# Calculated elastic constant C13, Poisson's ratio and volume per atom of crystals of three elements

For 6 crystals of three elements, the elastic constant C13, Poisson's ratio and volume per atom were calculated with PBE+D3 using SIESTA 5.4.2. The results are tabulated below.

```
crystal   structure  C13 (GPa)  Poisson's ratio  volume per atom (Å³)
Ga2CdTe4        I-4         24            0.266                  32.5
AlIn2Sb3      I-4m2         34            0.281                  33.8
Ga2CdS4         I-4         36            0.279                  22.7
Mg2SeS          R3m         36            0.354                  24.7
Zn3CdSe4       P3m1         42            0.355                  24.6
LiAuO        I4/mmm         45            0.363                  13.3
```

In general, the volume per atom was smaller where the elastic constant C13 was higher. An exception appeared between AlIn2Sb3 and Ga2CdTe4. The elastic constant C13 was 34 GPa for AlIn2Sb3 and 24 GPa for Ga2CdTe4, but the volume per atom was 33.8 Å³ and 32.5 Å³, so the volume per atom of AlIn2Sb3 was larger. The largest volume per atom in the table belonged to AlIn2Sb3 (33.8 Å³), the smallest to LiAuO (13.3 Å³).